Computed maximum zone-centre phonon frequency without LO shift, Young's modulus and density for a set of crystals that contain aluminium

Listed below are 15 crystals that contain aluminium together with their maximum zone-centre phonon frequency without LO shift, Young's modulus and density. Each value comes from a calculation with MEAM in LAMMPS.

| crystal | structure | max. phonon at Γ, no LO shift (cm⁻¹) | Young's modulus (GPa) | density (g/cm³) |
|---|---|---|---|---|
| MgAl4 | C2/m | 290 | 65.9 | 2.47 |
| MgAl | R-3m | 293 | 61.2 | 2.14 |
| Al3Co | P-6m2 | 313 | 99.7 | 3.91 |
| Al3Co | P4/mmm | 337 | 130.2 | 4.12 |
| Al4Co | R-3m | 343 | 108.4 | 3.69 |
| Al6Co | C2/m | 355 | 102.3 | 3.49 |
| TiAl2Ni3 | P-3m1 | 371 | 141.0 | 6.30 |
| TiAl4Ni | Amm2 | 406 | 129.1 | 3.95 |
| Al2CoNi | Pmma | 413 | 212.0 | 6.01 |
| Al5CoNi4 | P4/mmm | 415 | 201.5 | 5.98 |
| Al7Co2Ni5 | P2/m | 428 | 220.2 | 5.97 |
| AlN | rock salt | 448 | 511.8 | 3.98 |
| Ti3Al2Ni3 | Pm | 494 | 163.5 | 5.61 |
| AlN | wurtzite | 803 | 191.6 | 3.26 |
| AlN | zinc blende | 805 | 183.6 | 3.27 |

Of the crystals in the table, AlN (zinc blende) has the highest maximum zone-centre phonon frequency without LO shift, at 805 cm⁻¹, and MgAl4 has the lowest, at 290 cm⁻¹. In most cases, a higher maximum zone-centre phonon frequency without LO shift goes together with a higher Young's modulus. Compare Ti3Al2Ni3 and Al2CoNi: the maximum zone-centre phonon frequency without LO shift is higher for Ti3Al2Ni3 (494 cm⁻¹ as opposed to 413 cm⁻¹), yet the Young's modulus of Ti3Al2Ni3 is lower, at 163.5 GPa against 212.0 GPa. Another exception is AlN (zinc blende) compared with Al7Co2Ni5. The maximum zone-centre phonon frequency without LO shift of AlN (zinc blende) is higher, at 805 cm⁻¹ versus 428 cm⁻¹, but its Young's modulus (183.6 GPa) is lower than that of Al7Co2Ni5 (220.2 GPa). Splitting the table by whether the crystals contain nitrogen gives 3 crystals with a mean maximum zone-centre phonon frequency without LO shift of 685 cm⁻¹, and a mean of 372 cm⁻¹ for the rest.